Crystals that contain barium, longitudinal speed of sound, effective electron mass, Poisson's ratio and effective hole mass

Calculated with PBEsol in the unnamed plane-wave code, the longitudinal speed of sound, effective electron mass, Poisson's ratio and effective hole mass of 10 crystals that contain barium are listed here.

| crystal | longitudinal speed of sound (km/s) | electron mass (mₑ) | Poisson's ratio | hole mass (mₑ) |
|---|---|---|---|---|
| Ba8As4H2O (I4/mmm) | 3.55 | 0.2 | 0.283 | 0.31 |
| BaCa3Sb2O (I4mm) | 4.13 | 0.2 | 0.237 | 0.21 |
| Ba3MoO6 (C2/m) | 4.57 | 0.8 | 0.397 | 1.77 |
| BaNa3Sr2P3 (Amm2) | 4.73 | 0.4 | 0.211 | 0.31 |
| Ba3In2O6 (I4/mmm) | 4.80 | 0.3 | 0.329 | 0.92 |
| BaMgSO (Cmcm) | 4.93 | 0.5 | 0.254 | 0.75 |
| Ba2Sn3O8 (C2/m) | 5.00 | 0.4 | 0.344 | 2.10 |
| Ba3Sc2O6 (I4/mmm) | 5.50 | 1.1 | 0.299 | 1.37 |
| Ba2SiGeN4 (I-4) | 5.65 | 1.3 | 0.322 | 1.04 |
| Ba2TiPbO6 (P4/mmm) | 5.91 | 0.3 | 0.250 | 1.24 |

The Poisson's ratio is highest for Ba3MoO6 and lowest for BaNa3Sr2P3. As a rule, though not in every case, the crystals with a higher Poisson's ratio also have a larger effective hole mass. An exception is Ba8As4H2O. Its Poisson's ratio, 0.283, is higher than that of Ba2TiPbO6, 0.250, but its effective hole mass, 0.31 mₑ, is smaller than the 1.24 mₑ of Ba2TiPbO6.